Densities of states near the Fermi level of crystals that contain platinum

The table below lists the densities of states near the Fermi level of 18 crystals that contain platinum, as calculated with WC in GPAW. Relaxation of the crystal structures was carried out in advance with PBEsol. The mean atomic mass given in the table is not a result of the calculations but follows directly from the formula.

<table>
<tr><th>crystal</th><th>structure</th><th>DOS within 0.2 eV of the Fermi level (states/eV per atom)</th><th>mean atomic mass (u)</th></tr>
<tr><td>Ni2PtRu3</td><td>Cmmm</td><td>1.62</td><td>102.61</td></tr>
<tr><td>Fe3Pt</td><td>Cu3Au type</td><td>1.24</td><td>90.65</td></tr>
<tr><td>GaPt7</td><td>Fm-3m</td><td>1.14</td><td>179.41</td></tr>
<tr><td>Co3PtRu2Si3</td><td>Amm2</td><td>0.99</td><td>73.14</td></tr>
<tr><td>PtIr3Ru2Si3</td><td>Amm2</td><td>0.77</td><td>117.57</td></tr>
<tr><td>Ga2CuPt4Re</td><td>R-3m</td><td>0.72</td><td>146.19</td></tr>
<tr><td>PtRhO4</td><td>Cmmm</td><td>0.67</td><td>60.33</td></tr>
<tr><td>Pd3PtRu2Si3</td><td>Amm2</td><td>0.55</td><td>88.97</td></tr>
<tr><td>ZrPtSi2</td><td>Pmc2_1</td><td>0.50</td><td>85.62</td></tr>
<tr><td>PtBi2</td><td>I4/mmm</td><td>0.44</td><td>204.35</td></tr>
<tr><td>AuPtSn8</td><td>C222</td><td>0.39</td><td>134.17</td></tr>
<tr><td>Ni2Pt2SiGe3</td><td>Pm</td><td>0.34</td><td>94.19</td></tr>
<tr><td>NiPtSi4</td><td>R-3m</td><td>0.33</td><td>61.02</td></tr>
<tr><td>Pt4BC</td><td>I4/mmm</td><td>0.32</td><td>133.86</td></tr>
<tr><td>NiPt3Si4</td><td>Pm</td><td>0.26</td><td>94.53</td></tr>
<tr><td>Pt2SiGe</td><td>Pmc2_1</td><td>0.23</td><td>122.72</td></tr>
<tr><td>Pt6SiGe2</td><td>P-62m</td><td>0.22</td><td>149.31</td></tr>
<tr><td>PtSi</td><td>P4/nmm</td><td>0.13</td><td>111.58</td></tr>
</table>

At the extremes of the table are Ni2PtRu3, whose density of states near the Fermi level of 1.62 states/eV per atom is the highest density of states near the Fermi level listed, and PtSi, whose density of states near the Fermi level of 0.13 states/eV per atom is the lowest density of states near the Fermi level. Comparing the mean atomic mass with the density of states near the Fermi level across the table reveals no consistent pattern. Fe3Pt and Pd3PtRu2Si3 have nearly the same mean atomic mass, 90.65 u and 88.97 u, yet clearly different values of density of states near the Fermi level, 1.24 states/eV per atom and 0.55 states/eV per atom.